## Table of films with (110) faces that contain selenium with their computed electron affinity, mean nearest-neighbour distance and band gap

For 12 films with (110) faces that contain selenium we calculated the electron affinity, mean nearest-neighbour distance and band gap with PBEsol in VASP, and the table collects the results.

| crystal | crystal structure | film | electron affinity (eV) | mean nearest-neighbour distance (Å) | band gap (eV) |
|---|---|---|---|---|---|
| In2Se3(110) | Imm2 | 3.9 Å | 3.98 | 2.5136 | 1.72 |
| Hf3Sn3Se2S10(110) | – | 8 Å, Se at the surface | 5.31 | 2.4530 | 0.73 |
| SnSe(110) | rock salt | 8.4 Å | 3.95 | 2.7727 | 0.61 |
| MgSe(110) | zinc blende | 12.6 Å | 3.61 | 2.5316 | 2.70 |
| ZnSe(110) | – | 8 Å, Se at the surface | 3.80 | 2.3942 | 1.90 |
| SnSe2(110) | I-42d | 10.2 Å | 4.82 | 2.4925 | 1.09 |
| HgSe(110) | zinc blende | 6.6 Å | 4.61 | 2.6104 | 0.66 |
| Hg2TeSe(110) | – | 9 Å, Te at the surface | 4.34 | 2.6371 | 0.45 |
| MgCdSe2(110) | Pmn2_1 | 7.6 Å | 4.49 | 2.4788 | 1.08 |
| AlAgSe2(110) | I-42d | 4.2 Å | 3.60 | 2.3982 | 2.55 |
| Mg2SeS(110) | P4/mmm | 5.3 Å | 2.95 | 2.5736 | 2.79 |
| BeSe(110) | zinc blende | 9.1 Å | 3.93 | 2.1830 | 2.04 |

Roughly speaking, the crystals with the larger band gap are the ones with the smaller electron affinity, though there are exceptions. Not every pair fits. For SnSe2(110) the band gap is 1.09 eV and for SnSe(110) it is 0.61 eV, so SnSe2(110) is ahead there. Its electron affinity, however, is larger: 4.82 eV for SnSe2(110), 3.95 eV for SnSe(110). There is a further exception when you compare Hf3Sn3Se2S10(110) with Hg2TeSe(110). The band gap of Hf3Sn3Se2S10(110) is larger (0.73 eV versus 0.45 eV). Its electron affinity is nevertheless larger, 5.31 eV against 4.34 eV for Hg2TeSe(110). If you scan the band gap column, the top value belongs to Mg2SeS(110) with 2.79 eV and the bottom value to Hg2TeSe(110) with 0.45 eV.